Below are 8 nitrogen-doped crystals. Their gap between filled and empty levels, substitution energy and maximum atomic spin moment were calculated with PBE+D3(BJ). The program was VASP.

| crystal | crystal structure | defect | gap between filled and empty levels (eV) | substitution energy (eV) | max. spin moment of an atom (μB) |
|---|---|---|---|---|---|
| SnSeS | P3m1 | N-doped, cell of 36 atoms | 0.00 | 3.05 | 0.484 |
| Sn4SeS7 | Pm | N-doped, cell of 24 atoms | 0.00 | 3.02 | 0.492 |
| ZrSnSeS3 | P3m1 | N-doped, cell of 24 atoms | 0.02 | 2.58 | 0.503 |
| PtSnSe2S2 | P3m1 | N-doped, cell of 24 atoms | 0.00 | 3.57 | 0.510 |
| HgO | Pnma | N-doped, cell of 32 atoms | 0.62 | 3.53 | 0.516 |
| SnS2 | CdI2 type | N-doped, +1.6% biaxial strain in the (0001) plane, cell of 27 atoms | 0.21 | 3.01 | 0.518 |
| PtSn2S6 | P-3m1 | N-doped, cell of 36 atoms | 0.39 | 3.40 | 0.523 |
| HgS | P3_221 | N-doped, cell of 24 atoms | 0.49 | 3.66 | 0.576 |

The largest maximum atomic spin moment in the table belongs to N-doped HgS, at 0.576 μB. The smallest belongs to N-doped SnSeS, at 0.484 μB. As a rule, a larger gap between filled and empty levels goes with a larger maximum atomic spin moment in this table. Compare N-doped HgO with N-doped PtSn2S6. N-doped HgO has a gap between filled and empty levels of 0.62 eV, N-doped PtSn2S6 one of 0.39 eV. Still, N-doped HgO has a smaller maximum atomic spin moment, with 0.516 μB against 0.523 μB. Take the 4 crystals that contain selenium. Their maximum atomic spin moments average 0.497 μB. The remaining crystals average 0.533 μB.